# The elastic constant C33, shear modulus and Poisson's ratio of crystals that contain oxygen

For 9 crystals that contain oxygen, the elastic constant C33, shear modulus and Poisson's ratio were calculated with MACE-MPA-0 using MACE 0.3.16, and the results are gathered in the following table.

```
crystal    structure  C33 (GPa)  shear modulus (GPa)  Poisson's ratio
SrSc2B2O7        R32        148                19.33            0.373
Ca2ZrHfO6     P4/mmm        340                83.60            0.284
SrCuO2        P4/mmm        167                62.46            0.260
HfTiCd2O6         R3        150                40.42            0.337
ScInO3          R-3c        158                47.65            0.344
ZrO2        P4_2/mnm        418                86.14            0.308
Ba2TaGaO6     P4/mmm        182                85.43            0.247
Pb2SO           R-3m         92                 9.29            0.437
LuTaPb2O6         R3        121                36.01            0.353
```

As a rough tendency, rather than a strict rule, the shear modulus is higher for those crystals whose elastic constant C33 is higher. SrSc2B2O7 runs against this tendency: its elastic constant C33 of 148 GPa is higher than that of LuTaPb2O6 (121 GPa), yet its shear modulus, 19.33 GPa, is lower than the 36.01 GPa found for LuTaPb2O6. Of all the crystals listed, ZrO2 shows the highest shear modulus (86.14 GPa), while the lowest shear modulus belongs to Pb2SO (9.29 GPa).

The calculations do not indicate whether every crystal listed here can be made, and some of them are so far known only on paper.